## Data set on films that contain silicon: electron affinity and minimum direct gap

For 9 films that contain silicon, the electron affinity and minimum direct gap were computed with r2SCAN+D3(BJ) using VASP, and the results are collected in the following table. All structures were relaxed beforehand with PBEsol, and these geometries were kept for the present calculations.

| crystal | crystal structure | film | electron affinity (eV) | minimum direct gap (eV) |
|---|---|---|---|---|
| CaMgSi(001) | Pnma | 16.5 Å | 2.4 | 0.4 |
| Si2PbC3(11-20) | P3m1 | 9.9 Å | 3.8 | 0.6 |
| Mg2Si2SeO5(100) | – | 12 Å, Se at the surface | 2.9 | 1.2 |
| Si2GeN4(010) | P2_1/m | 7.4 Å | 4.8 | 1.3 |
| SiGeSn2(11-20) | R3m | 8.6 Å, H-capped | 3.4 | 1.3 |
| Si3N4(0001) | P6_3/m | 7.3 Å | 3.7 | 2.3 |
| Mg2Si2SO5(100) | – | 12 Å, S at the surface | 3.1 | 3.1 |
| MgSiO3(100) | C2/m | 20.7 Å | 2.8 | 4.0 |
| SiO2(0001) | P3_221 | 9.1 Å | 4.4 | 4.4 |

For the crystals listed here, the electron affinity and the minimum direct gap appear to be unrelated. The mean electron affinity is 2.8 eV among the 4 crystals that contain magnesium and 4.0 eV among those that do not. Of the crystals listed, Si2GeN4(010) has the largest electron affinity, 4.8 eV, and CaMgSi(001) has the smallest electron affinity, 2.4 eV.